The table below lists the defect formation energy and density of states near the Fermi level of 9 aluminium vacancies, all calculated with PBEsol in the unnamed plane-wave code.

| crystal | crystal structure | defect | defect formation energy (eV) | DOS within 0.4 eV of the Fermi level (states/eV per atom) |
|---|---|---|---|---|
| AlRh | CsCl type | Al vacancy, cell of 31 atoms | 0.312 | 0.19 |
| AlP | NiAs type | Al vacancy, cell of 71 atoms | 1.840 | 0.28 |
| TiNbAl12W2 | I4/mmm | Al vacancy (next to 8 Al, 1 Nb, 1 Ti and 2 W), cell of 31 atoms | 1.886 | 0.32 |
| ThLuAl6 | P-6m2 | Al vacancy (12-fold site), cell of 23 atoms | 1.771 | 0.40 |
| Al2Ni3Cu3 | P-4m2 | Al vacancy, cell of 31 atoms | 3.042 | 0.41 |
| Ti3Ta3Al2C4 | P3m1 | Al vacancy (next to 6 Al and 6 Ti), cell of 47 atoms | 3.223 | 0.43 |
| Al3Rh2Ru | P4/mmm | Al vacancy (14-fold site), cell of 23 atoms | 4.224 | 0.52 |
| Al3CoRhRu | Amm2 | Al vacancy (next to 2 Co, 4 Rh and 2 Ru), cell of 23 atoms | 4.220 | 0.59 |
| AlTlNi6N2 | P4/mmm | Al vacancy, cell of 39 atoms | 2.019 | 0.61 |

In terms of defect formation energy, the Al vacancy in AlRh sits at the low end with 0.312 eV and the Al vacancy in Al3Rh2Ru at the high end with 4.224 eV. There is a rough trend that the density of states near the Fermi level is higher where the defect formation energy is higher. The trend breaks for the Al vacancy in Ti3Ta3Al2C4 and the Al vacancy in AlTlNi6N2. The Al vacancy in Ti3Ta3Al2C4 has a defect formation energy of 3.223 eV and the Al vacancy in AlTlNi6N2 one of 2.019 eV, yet the density of states near the Fermi level is 0.43 states/eV per atom for the Al vacancy in Ti3Ta3Al2C4 and 0.61 states/eV per atom for the Al vacancy in AlTlNi6N2, so lower for the Al vacancy in Ti3Ta3Al2C4.

For the defect energies, atoms are exchanged with the pure elements, and the defects carry no charge.